# Calculated density of states near the Fermi level, density and volume per atom of crystals that contain strontium

For 15 crystals that contain strontium, the table gives density of states near the Fermi level, density and volume per atom as calculated with r2SCAN in VASP 6.6.1.

```
crystal	DOS within 0.2 eV of the Fermi level (states/eV per atom)	density (g/cm³)	volume per atom (Å³)
SrAlSn (P-6m2)	0.36	4.41	29.3
SrCaHg2 (Heusler)	0.58	7.56	29.0
SrPtSn3 (I4mm)	0.31	8.07	26.3
Sr2CdPt2 (Immm)	0.42	9.01	25.0
Na4SrCS (P-6m2)	0.19	2.27	23.4
SrNb2C2 (P2/m)	0.46	5.61	17.6
Sr2MoO4 (I4/mmm)	0.34	5.65	14.1
Sr3Cu2O5 (Immm)	0.23	5.57	14.0
SrNb2PbO6 (I-42m)	0.34	7.24	13.2
SrLaNb2O6 (I-42m)	0.36	6.41	13.2
SrCaTa2O6 (P4/mmm)	0.24	7.49	13.0
Sr2VInO6 (P4/mmm)	0.08	5.64	12.9
SrLiNb2O6 (Cmmm)	0.18	5.03	12.4
SrYFe2O5 (P4/mmm)	0.23	5.53	12.3
SrAl2SnO6 (P4/mmm)	0.16	5.79	10.2
```

The density of states near the Fermi level is highest for SrCaHg2 and lowest for Sr2VInO6, at 0.58 states/eV per atom and 0.08 states/eV per atom. As a rule, where the density of states near the Fermi level is higher, the volume per atom is larger too. Compare SrNb2PbO6 with Na4SrCS: density of states near the Fermi level 0.34 states/eV per atom against 0.19 states/eV per atom, volume per atom 13.2 Å³ against 23.4 Å³. The density of states near the Fermi level of SrNb2PbO6 is higher, and still its volume per atom is smaller. The 9 crystals that contain oxygen have a mean density of states near the Fermi level of 0.24 states/eV per atom, the others one of 0.39 states/eV per atom.

Such calculations leave open whether all of these crystals can be made. Several exist only on paper.